This table covers 9 crystals of space group P-31m that contain oxygen. Their lattice parameter c and elastic constant C12 were calculated with PBEsol using Quantum ESPRESSO.

```
crystal,c (Å),C12 (GPa)
CdP2O6,4.9181,152.44
CaTa2O6,4.9370,138.35
LiGaPb2O6,4.7043,126.66
Nb2PbO6,5.2684,126.08
GeSb2O6,4.8678,125.09
CaSb2O6,5.0202,112.72
PbSb2O6,5.3646,110.92
SrSb2O6,5.3701,104.53
BaSb2O6,5.7761,96.79
```

Of the crystals listed, CdP2O6 has the highest elastic constant C12, 152.44 GPa, and BaSb2O6 the lowest, 96.79 GPa. A larger lattice parameter c goes, on the whole, with a lower elastic constant C12. Against the trend, CdP2O6 combines a larger lattice parameter c than LiGaPb2O6 (4.9181 Å versus 4.7043 Å) with a higher elastic constant C12 (152.44 GPa versus 126.66 GPa). Split by whether they contain antimony, the crystals give mean elastic constants C12 of 110.01 GPa for the 5 that do and 135.88 GPa for the others. Down one group of the periodic table, with only one element changed, the elastic constant C12 falls at each step: CaSb2O6 112.72 GPa, SrSb2O6 104.53 GPa, BaSb2O6 96.79 GPa.